Formation energy and mean nearest-neighbour distance of crystals of space group C2/m

Below are 15 crystals of space group C2/m with their formation energy and mean nearest-neighbour distance. The values come from calculations with PBEsol, run in VASP.

```
crystal      formation energy (eV/atom)  mean nearest-neighbour distance (Å)
SnPb4Te4S                        −0.378                                 3.06
Ba4Mg2P3Cl3                      −1.362                                 2.76
Ag3BiSe4                         −0.135                                 2.66
WMo3Si8                          −0.565                                 2.59
MoAs2                            −0.311                                 2.54
ZrTiSi4                          −0.693                                 2.51
Fe2Pd                             0.107                                 2.43
ZrHf2C3                          −0.999                                 2.30
Ti2FeS4                          −1.265                                 2.29
Zr2HfN3                          −1.980                                 2.24
Ta3Nb4N7                         −1.172                                 2.16
Ti5CN4                           −1.768                                 2.10
Ca2HfPtO6                        −2.566                                 2.09
RbKTa2O6                         −2.705                                 2.07
BaCO3                            −2.319                                 1.57
```

Crystals with a larger mean nearest-neighbour distance mostly have a higher formation energy. Ba4Mg2P3Cl3 is an exception. Its mean nearest-neighbour distance is larger than that of Fe2Pd (2.76 Å against 2.43 Å). But its formation energy is lower: −1.362 eV/atom against 0.107 eV/atom. The mean nearest-neighbour distance is largest for SnPb4Te4S (3.06 Å) and smallest for BaCO3 (1.57 Å).

Calculations like these cannot tell whether every crystal here can be made. Some are known only on paper.